# Volume per atom and density in a set of crystals of two elements

The volume per atom and density shown for the following 19 crystals of two elements were obtained by calculation, with PBE+D3(BJ) as the method and VASP 6.6.1 as the code. Unlike the other columns, the mean atomic mass is taken from the formula, not calculated.

```
crystal   structure  volume per atom (Å³)  mean atomic mass (u)  density (g/cm³)
CaF2       fluorite                  13.7                 26.02              3.2
CrO2          P-6m2                  10.3                 28.00              4.5
Al2Cu        I4/mmm                  15.5                 39.17              4.2
SrO        P6_3/mmc                  20.3                 51.81              4.2
PtGe           Pnma                  16.3                133.86             13.6
CdI2      CdI2 type                  35.5                122.07              5.7
MoSi2        P6_222                  13.1                 50.71              6.4
MoSi2        I4/mmm                  13.1                 50.71              6.4
KF        rock salt                  19.1                 29.05              2.5
YSi            Cmcm                  21.0                 58.50              4.6
GaP            R-3m                  20.3                 50.35              4.1
MoS2           P3m1                  17.1                 53.36              5.2
SnSe         I4/mmm                  26.6                 98.84              6.2
SnSe      rock salt                  26.7                 98.84              6.1
CO2           I-42d                   7.7                 14.67              3.1
Ta2H           C222                  12.7                120.97             15.8
HgI2       P4_2/nmc                  40.2                151.46              6.2
MoTe2        P2_1/m                  24.2                117.05              8.0
YPt3     Cu3Au type                  16.9                168.54             16.6
```

As a rule, the density is higher where the mean atomic mass is higher, though the trend is not strict. For CdI2 and MoSi2 (P6_222), the relation is reversed. The mean atomic mass of CdI2 is higher (122.07 u against 50.71 u), but its density is lower (5.7 g/cm³ against 6.4 g/cm³). Even with heavier atoms, CdI2 ends up less dense than MoSi2 (P6_222). Each atom of CdI2 occupies 35.5 Å³, while each atom of MoSi2 (P6_222) occupies 13.1 Å³, and density is mean atomic mass over volume per atom. Of all entries, KF shows the lowest density, 2.5 g/cm³, while YPt3 shows the highest, 16.6 g/cm³.